## Ionisation energy, electron affinity and band gap across films that contain nitrogen

For 6 films that contain nitrogen, the ionisation energy, electron affinity and band gap were calculated with RPBE using GPAW 26.7.0, and the results are collected below. Each crystal structure had first been relaxed with LDA, and these calculations build on that.

```
crystal         crystal structure                    film  ionisation energy (eV)  electron affinity (eV)  band gap (eV)
Si2N2O(010)                Cmc2_1                   5.5 Å                    6.19                   3.421            2.8
ScInN2(010)                  Pmmn                   9.0 Å                    3.93                   2.370            1.6
ScAlN2(110)                     –  8 Å, Sc at the surface                    3.36                   1.970            1.4
ScAl2GaN4(110)                  –  8 Å, Ga at the surface                    4.72                   3.356            1.4
LuScAl2N4(110)                  –  8 Å, Lu at the surface                    2.15                   1.676            0.5
GaInAsN(11-20)                R3m                   7.1 Å                    4.40                   4.177            0.2
```

The ionisation energy ranges from 2.15 eV for LuScAl2N4(110) up to 6.19 eV for Si2N2O(010). A higher ionisation energy tends to come with a larger electron affinity in this table.

Si2N2O(010) does not fit this tendency. Its ionisation energy is higher than that of GaInAsN(11-20) (6.19 eV against 4.40 eV), yet its electron affinity is smaller (3.421 eV against 4.177 eV). For the 3 crystals that contain aluminium, the mean ionisation energy is 3.41 eV, while the other crystals average 4.84 eV.